For 9 crystals of four elements, we calculated the minimum direct gap and effective hole mass with r2SCAN in VASP, and the results are collected below. The crystal structures were relaxed beforehand with PBEsol. The mean atomic mass depends only on the formula, so it is not an outcome of the calculations.

\begin{tabular}{lrrr}
\hline
crystal & mean atomic mass (u) & minimum direct gap (eV) & hole mass (mₑ) \\
\hline
Lu2GaInO6 (P-6m2) & 63.05 & 3.16 & 1.1 \\
CaMg2BiP (P3m1) & 65.73 & 1.16 & 0.2 \\
Al3Ga2In2P7 (I-4m2) & 47.63 & 1.89 & 0.3 \\
MgHgTeSe (R3m) & 107.87 & 0.71 & 0.2 \\
Ca3ZrTi2O9 (P-3m1) & 30.08 & 2.94 & 1.3 \\
Cd2HgSeS2 (P3m1) & 94.75 & 0.43 & 0.2 \\
YAl2InN4 (Pmm2) & 39.21 & 1.82 & 0.4 \\
Cd2HgSe2S (I-4m2) & 102.57 & 0.53 & 0.2 \\
Hf3TeSe4S (Cm) & 112.33 & 1.37 & 0.3 \\
\hline
\end{tabular}

Lu2GaInO6 has the largest minimum direct gap in the table, at 3.16 eV, while Cd2HgSeS2 has the smallest minimum direct gap, at 0.43 eV. Broadly speaking, crystals whose effective hole mass is larger mostly have a larger minimum direct gap too. One exception is Ca3ZrTi2O9 against Lu2GaInO6: Ca3ZrTi2O9 has the larger effective hole mass (1.3 mₑ against 1.1 mₑ), yet its minimum direct gap is smaller, at 2.94 eV compared with 3.16 eV.